Each row is one of 9 crystals that contain magnesium. The columns give effective electron mass and volume per atom. Every value was calculated with PBEsol+D3, using GPAW 26.7.0.

```
crystal,electron mass (mₑ),volume per atom (Å³)
MgO (rock salt),0.350,9.20
MgF2 (rutile),0.522,10.85
MgS (rock salt),0.342,17.14
MgSe (rock salt),0.285,19.82
Li4Mg4BiAs3 (P-43m),0.188,20.37
Li4Mg4Bi3As (P-43m),0.074,23.36
Mg3ZnSe4 (P-43m),0.167,24.46
MgSe (wurtzite),0.190,25.34
Mg2AsI (R3m),0.149,29.95
```

MgF2 has the largest effective electron mass in the table: 0.522 mₑ. Li4Mg4Bi3As has the smallest: 0.074 mₑ. The effective electron mass and the volume per atom tend to move in opposite directions. Crystals with a larger effective electron mass mostly have a smaller volume per atom. Not every pair fits. For MgSe (wurtzite), the effective electron mass is 0.190 mₑ, larger than the 0.074 mₑ of Li4Mg4Bi3As. Its volume per atom of 25.34 Å³ is larger than the 23.36 Å³ of Li4Mg4Bi3As.